Computed degree of spin polarisation near the Fermi level, density of states near the Fermi level and net spin moment per atom for crystals of four elements

The degree of spin polarisation near the Fermi level, density of states near the Fermi level and net spin moment per atom of 18 crystals of four elements were computed with r2SCAN. VASP was used for all runs, and the table shows the results. The structures used here were relaxed with rev-vdW-DF2 before these calculations were made.

| crystal | structure | degree of spin polarisation (%) | DOS within 0.2 eV of the Fermi level (states/eV per atom) | net moment per atom (μB) |
|---|---|---|---|---|
| ReMoTeSe3 | P3m1 | 69.75 | 0.356 | 0.140 |
| CoIrAs2O6 | P4mm | 18.01 | 0.272 | 0.353 |
| Zn3CrTl2Se4 | P-4m2 | 33.19 | 0.316 | 0.442 |
| CoRuSb2O6 | P4mm | 60.92 | 0.456 | 0.361 |
| CrBiS2Br2 | Pmm2 | 99.40 | 0.171 | 0.500 |
| Cr2GePbO6 | P4mm | 100.00 | 0.356 | 0.400 |
| Mo2GeSnTe6 | R3 | 64.05 | 0.395 | 0.442 |
| Cr2SnPbO6 | P4mm | 99.95 | 0.338 | 0.400 |
| VSnSe2S2 | P-3m1 | 84.59 | 0.287 | 0.175 |
| VGe2SbTe5 | P3m1 | 84.72 | 0.393 | 0.239 |
| Ti2Si3Sn2C3 | R3m | 25.29 | 0.427 | 0.106 |
| ReSnSe2S2 | P3m1 | 6.76 | 0.405 | 0.369 |
| Cr2SiPbO6 | P4mm | 100.00 | 0.323 | 0.400 |
| InFePBr | P4mm | 14.15 | 0.433 | 0.679 |
| VMnBr2N2 | P-6m2 | 72.21 | 0.354 | 0.968 |
| FeWSeS3 | P3m1 | 65.57 | 0.413 | 0.316 |
| VSnSe2S2 | P3m1 | 74.16 | 0.346 | 0.172 |
| VPtSnSe6 | P3m1 | 74.20 | 0.333 | 0.139 |

The net spin moment per atom is largest for VMnBr2N2 (0.968 μB) and smallest for Ti2Si3Sn2C3 (0.106 μB). The data give no clear trend between the density of states near the Fermi level and the net spin moment per atom.